Calculated distance to the site's neighbours and maximum atomic spin moment across gallium-doped crystals that contain nitrogen

This table covers 9 gallium-doped crystals that contain nitrogen. Its columns show the distance to the site's neighbours and maximum atomic spin moment. Each value is the result of a calculation with PBE, done in VASP.

```
crystal,crystal structure,defect,mean distance to neighbours (Å),max. spin moment of an atom (μB)
Si3Ge3N8,C2,"Ga-doped, cell of 28 atoms",1.9074,0.074
Si3N4,I-43d,"Ga-doped, cell of 28 atoms",1.9189,0.072
Ge3N4,I-43d,"Ga-doped, cell of 28 atoms",1.9275,0.067
Si3Ge2SnN8,C2,"Ga-doped, cell of 28 atoms",1.9284,0.166
Mg2SiGeN4,Pc,"Ga-doped, cell of 32 atoms",1.9490,0.133
Si2PbN4,I-42d,"Ga-doped, cell of 28 atoms",1.9537,0.056
Mg4Si3SnN8,C2,"Ga-doped, cell of 32 atoms",1.9804,0.101
Mg2SiSnN4,I-4,"Ga-doped, cell of 32 atoms",1.9807,0.072
MgHfN2,I-42d,"Ga-doped, cell of 32 atoms",2.0025,0.119
```

In this set, the distance to the site's neighbours does not track the maximum atomic spin moment. The two seem unrelated. The maximum atomic spin moment ranges from 0.056 μB for Ga-doped Si2PbN4 up to 0.166 μB for Ga-doped Si3Ge2SnN8.